Results for crystals of space group P3m1: volume per atom and density

We calculated the volume per atom and density of 13 crystals of space group P3m1 with rVV10, using Quantum ESPRESSO, and collect the values below.

| crystal | volume per atom (Å³) | density (g/cm³) |
|---|---|---|
| InAlSb2 | 33.485 | 4.8 |
| Al2AsP | 22.434 | 3.0 |
| Al4TeSeS2 | 25.434 | 3.1 |
| AlGa2N3 | 11.578 | 5.0 |
| Sn2TeSeS2 | 26.838 | 5.2 |
| In4TeSeS2 | 30.308 | 5.0 |
| Sn2SeS3 | 24.221 | 4.7 |
| GeBi3SbS7 | 25.371 | 5.7 |
| Ga3GeSbSe7 | 24.043 | 5.5 |
| Mo2TeSeS2 | 20.966 | 6.1 |
| SiC3 | 8.313 | 3.2 |
| Ga4TeSeS2 | 25.385 | 4.5 |
| W2MoN3 | 12.118 | 11.5 |

Sorting the crystals by volume per atom gives no recognizable pattern in the density. Density equals the mean atomic mass divided by the volume per atom. With mass in u and volume in Å³, multiplying by 1.6605 gives g/cm³. At the top of the density range stands W2MoN3 with 11.5 g/cm³. At the bottom stands Al2AsP with 3.0 g/cm³.